## Formation energy and mean nearest-neighbour distance of crystals of space group I-4m2 that contain nitrogen: calculated values

Using MACE with MACE-MPA-0, I calculated the formation energy and mean nearest-neighbour distance of 7 crystals of space group I-4m2 that contain nitrogen, and these are the values.

| crystal | formation energy (eV/atom) | mean nearest-neighbour distance (Å) |
|---|---|---|
| Ga3As2N | -0.1784 | 2.2614 |
| Ga5AsP2N2 | -0.2272 | 2.1900 |
| NbMnN | -0.4929 | 2.0920 |
| TiMnN | -0.8200 | 2.0168 |
| TiNbCN | -1.1000 | 2.1559 |
| Ca2LaTaN4 | -1.1664 | 2.2726 |
| YSc2InN4 | -1.3084 | 2.2600 |

I find no clear link between the formation energy and the mean nearest-neighbour distance in this set.